Lattice thermal conductivity at 300 K, band gap, effective electron mass and minimum optical phonon frequency across a set of crystals that contain boron

The workflow computed lattice thermal conductivity at 300 K, band gap, effective electron mass and minimum optical phonon frequency for 12 crystals that contain boron. It used PBEsol as the method and VASP as the program. The results are collected in the following table.

```
crystal	structure	lattice thermal conductivity at 300 K (W/(m K))	band gap (eV)	electron mass (mₑ)	min. optical phonon at Γ (cm⁻¹)
ScBSe3	R-3c	2.5	0.8	0.730	38.61
AgBO2	I-42d	7.7	1.2	0.480	105.81
Al2BP3	I-4m2	43.8	0.7	0.325	117.19
InBO3	R-3c	15.8	2.9	0.435	149.53
GaBPN	P3m1	137.2	0.4	0.236	156.42
NaBO2	I-42d	10.0	6.1	0.547	164.11
ScBO3	R-3c	15.1	4.2	1.421	175.23
BP	wurtzite	435.8	0.8	0.340	209.63
LiGeBO4	I-4	19.4	4.6	0.584	230.92
AlBN2	Pmc2_1	71.8	3.9	0.687	251.29
B4AsN3	P-43m	54.0	0.4	0.305	365.20
B6O	R-3m	240.6	1.8	0.335	370.70
```

The lattice thermal conductivity at 300 K ranges from 2.5 W/(m K) for ScBSe3 to 435.8 W/(m K) for BP. In this table, a higher lattice thermal conductivity at 300 K tends to go with a higher minimum optical phonon frequency. The tendency has exceptions. GaBPN and LiGeBO4 are an example of an exception. Although the lattice thermal conductivity at 300 K of GaBPN is higher, at 137.2 W/(m K) against 19.4 W/(m K), its minimum optical phonon frequency is lower, at 156.42 cm⁻¹ against 230.92 cm⁻¹. The comparison of Al2BP3 with NaBO2 gives another exception. Al2BP3 reaches the higher lattice thermal conductivity at 300 K of the two, with 43.8 W/(m K) for Al2BP3 and 10.0 W/(m K) for NaBO2. For minimum optical phonon frequency, the value of Al2BP3 is lower, with 117.19 cm⁻¹ for Al2BP3 and 164.11 cm⁻¹ for NaBO2. The mean lattice thermal conductivity at 300 K is 205.6 W/(m K) for the 3 crystals that contain phosphorus and 48.5 W/(m K) for all others.

Band gaps calculated with PBEsol are usually smaller than measured ones.